Density, elastic constant C33 and Young's modulus of crystals of space group I-4m2

The table below lists the density, elastic constant C33 and Young's modulus of 15 crystals of space group I-4m2, calculated with PBEsol in VASP 6.6.1. Keep in mind that the mean atomic mass comes straight from the formula, not from the calculations.

```
crystal      density (g/cm³)  C33 (GPa)  Young's modulus (GPa)  mean atomic mass (u)
B3PN2                    3.3     568.10                    581                    15
Si2C                     2.9     289.01                    187                    23
AlGa2PN2                 4.6     176.75                    197                    38
CsAlF4                   3.4      23.04                     18                    39
Al2BAs2P                 3.6     167.42                    135                    41
BaMgAl3                  3.3      88.48                     86                    49
Y2ScInN4                 6.2     324.01                    270                    49
AlIn2N3                  6.1     202.83                    179                    50
Ga5SbAs2P2               5.0     111.10                    108                    68
Mg2Zn2CdSe5              4.6      72.40                     51                    69
VWC                     11.7     279.47                    351                    82
AlIn2Sb2As               5.2      72.40                     64                    96
ZnCd2Te2Se               5.7      62.67                     46                   104
Cd2HgTe2Se               6.5      54.11                     39                   127
Hg3TeS2                  7.7      60.80                     37                   132
```

As a rule, the Young's modulus and the elastic constant C33 go up together here, though not in every case. AlGa2PN2 and Si2C go against this: AlGa2PN2 has a Young's modulus of 197 GPa and Si2C one of 187 GPa, but the elastic constant C33 is 176.75 GPa for AlGa2PN2 and 289.01 GPa for Si2C, so that of AlGa2PN2 is lower. B3PN2 has the highest Young's modulus in the table, at 581 GPa, and CsAlF4 the lowest, at 18 GPa.